Computed values for crystals of space group C222: Debye temperature and bulk modulus

With PET-OMAD-S in UPET, the Debye temperature and bulk modulus were calculated for 12 crystals of space group C222. The results are listed in the table.

```
crystal        elastic Debye temperature (K)  bulk modulus (GPa)
AuPdSn8                                135.6               60.97
Mg3CuAg4                               261.5               80.21
AlGa2In3As6                            266.2               58.59
Mg3Cu2Ag3                              275.2               81.86
Ga6SbAsP4                              347.0               70.98
Zn3CdP8                                353.6               57.68
Zr3TiO8                                396.8              179.93
Hf2TiSi6                               463.0              134.79
ZrTi2TaSi4Ge4                          496.6              133.14
HfMo2Si6                               560.6              175.98
Ti2TaSi6                               581.0              151.19
HfV2Si6                                600.6              160.17
```

The Debye temperature ranges from 135.6 K for AuPdSn8 to 600.6 K for HfV2Si6. In most cases, a higher bulk modulus goes with a higher Debye temperature. Exceptions may occur. Against this tendency, the Debye temperature of Mg3CuAg4 (261.5 K) is lower than that of Zn3CdP8 (353.6 K), although Mg3CuAg4 has a higher bulk modulus (80.21 GPa against 57.68 GPa). Zr3TiO8 and Ti2TaSi6 form a further exception. Bulk modulus: 179.93 GPa for Zr3TiO8, 151.19 GPa for Ti2TaSi6. So the higher bulk modulus belongs to Zr3TiO8. Debye temperature: 396.8 K for Zr3TiO8, 581.0 K for Ti2TaSi6. Against the tendency, the Debye temperature of Zr3TiO8 is lower. Of these crystals, 5 contain silicon. Their mean Debye temperature is 540.4 K. For the others, it is 290.8 K.